I ran PET-OMat-S+D3(BJ) calculations in UPET 0.3.1 for 14 point defects in crystals that contain nitrogen, and the table collects the resulting distance to the site's neighbours and change in volume per atom.

```
crystal   crystal structure                      defect  mean distance to neighbours (Å)  change in volume (%)
YAlN2                  R-3m  Zn-doped, cell of 28 atoms                            2.312                 −2.41
In5BP2N4               P3m1  Ge-doped, cell of 36 atoms                            1.939                 −1.32
Zr4Ru2N               Fd-3m  Ti-doped, cell of 28 atoms                            2.600                 −1.30
AlN             zinc blende   O-doped, cell of 54 atoms                            1.958                 −0.34
Al2PN                    Cm                    5.56% Zn                            1.996                  0.01
Al2InN3                P3m1  Ga-doped, cell of 36 atoms                            1.998                  0.53
LiCSN                P6_3mc                     12.5% O                            1.175                  1.33
InN                wurtzite                    12.5% Sn                            2.123                  1.45
MgSiN2                I-42d                    12.5% Al                            1.867                  1.55
ZnCN2                 I-42d  Cd-doped, cell of 48 atoms                            2.224                  2.06
YSc3InN5               I4mm  Ge-doped, cell of 50 atoms                            2.531                  3.06
Al2GaN3                  Cm  Pb-doped, cell of 36 atoms                            2.158                  3.11
AlIn2N3                P3m1  Cd-doped, cell of 24 atoms                            2.270                  3.51
Si3N4                 I-43d   S-doped, cell of 28 atoms                            2.098                  4.05
```

The changes in volume per atom range from −2.41 % for Zn-doped YAlN2 up to 4.05 % for S-doped Si3N4. There is no obvious pattern connecting the distance to the site's neighbours with the change in volume per atom in this set.